Calculated refractive index and band gap across crystals of space group P31m that contain nitrogen

We run Quantum ESPRESSO with PBEsol on 10 crystals of space group P31m that contain nitrogen and report their calculated refractive index and band gap in the table. The column for mean atomic mass follows directly from each formula and involves no calculation of the crystal. The band gaps from PBEsol typically underestimate the measured ones.

| crystal | long-wavelength refractive index | band gap (eV) | mean atomic mass (u) |
|---|---|---|---|
| Zr2TiZn3N6 | 3.11 | 1.7 | 42.54 |
| Al2GaB3N6 | 2.26 | 3.8 | 20.01 |
| Al2InSi3C3N3 | 2.51 | 2.9 | 27.59 |
| Y3Al2InN6 | 2.59 | 1.2 | 43.30 |
| ScAl2B3N6 | 2.40 | 3.5 | 17.95 |
| Al6P5N | 2.91 | 1.4 | 27.56 |
| Al2Ga3InN6 | 2.39 | 2.1 | 38.50 |
| Al5GaN6 | 2.18 | 3.7 | 24.06 |
| ZrTi2Zn3N6 | 3.31 | 1.4 | 38.93 |
| AlIn2Si3C3N3 | 2.60 | 2.3 | 34.91 |

A higher refractive index tends to go with a smaller band gap in this set. One exception involves Zr2TiZn3N6 and Y3Al2InN6. The refractive index of Zr2TiZn3N6 is higher (3.11 against 2.59), but its band gap is larger (1.7 eV against 1.2 eV). The refractive index reaches its maximum for ZrTi2Zn3N6 (3.31) and its minimum for Al5GaN6 (2.18).